Crystals that contain strontium compared by band gap and maximum atomic spin moment

We calculated the band gap and maximum atomic spin moment of 10 crystals that contain strontium with HSE06, running the calculations in VASP 6.6.1. The table gathers the results. The structures used here were relaxed beforehand with r2SCAN, another method. The mean atomic mass is listed for convenience. It is taken from the formula, not from the calculations.

\begin{tabular}{lrrr}
\hline
crystal & band gap (eV) & mean atomic mass (u) & max. spin moment of an atom (μB) \\
\hline
Sr2NiSO6 (I4/m) & 2.76 & 36 & 1.77 \\
Sr2RuSnO6 (I4/m) & 1.77 & 49 & 1.56 \\
Sr2NiTeO6 (I4/m) & 3.60 & 46 & 1.75 \\
Sr2FeSnO6 (Fm-3m) & 0.00 & 45 & 3.75 \\
Sr2CrPbO6 (Fm-3m) & 0.00 & 53 & 2.21 \\
Sr2RuSnO6 (P4/mmm) & 0.00 & 49 & 1.48 \\
Sr4WMoO8 (Cmmm) & 0.00 & 54 & 2.13 \\
BaSrRu2O6 (Imm2) & 0.00 & 52 & 1.43 \\
Sr2NiMoO6 (I4/m) & 3.09 & 43 & 1.73 \\
SrNiWPbO6 (F-43m) & 3.91 & 63 & 1.74 \\
\hline
\end{tabular}

For band gap and mean atomic mass, this table shows no clear relation. Group the crystals by whether they contain nickel. The 4 that do have a mean band gap of 3.34 eV, the others one of 0.29 eV.